## Density of states near the Fermi level, degree of spin polarisation near the Fermi level and net spin moment per atom for a set of crystals of space group Pmm2 that contain iridium

Below are the calculated density of states near the Fermi level, degree of spin polarisation near the Fermi level and net spin moment per atom of 8 crystals of space group Pmm2 that contain iridium. All values were obtained with r2SCAN in VASP. The crystal structures had been relaxed beforehand with PBEsol.

```
crystal,DOS within 0.2 eV of the Fermi level (states/eV per atom),degree of spin polarisation (%),net moment per atom (μB)
Al5Ni2IrRu,0.51,21.04,0.2
Ag3Ir,0.44,6.01,0.2
Al5Cu2IrRu,0.48,25.14,0.2
Co2AgIr,0.65,39.49,1.2
Al5Ag2IrRu,0.53,25.55,0.2
Ni3Ir,1.35,56.35,0.7
Co3Ir,0.84,38.20,1.5
Fe2CoPt2Ir3,0.74,11.85,1.1
```

The net spin moment per atom and the density of states near the Fermi level generally rise together across the table. The tendency does not hold for Co2AgIr and Ni3Ir. The net spin moment per atom of Co2AgIr is larger, 1.2 μB against 0.7 μB, but its density of states near the Fermi level, 0.65 states/eV per atom, is lower than that of Ni3Ir, 1.35 states/eV per atom. The mean net spin moment per atom is 1.3 μB among the 3 crystals that contain cobalt and 0.3 μB among the others.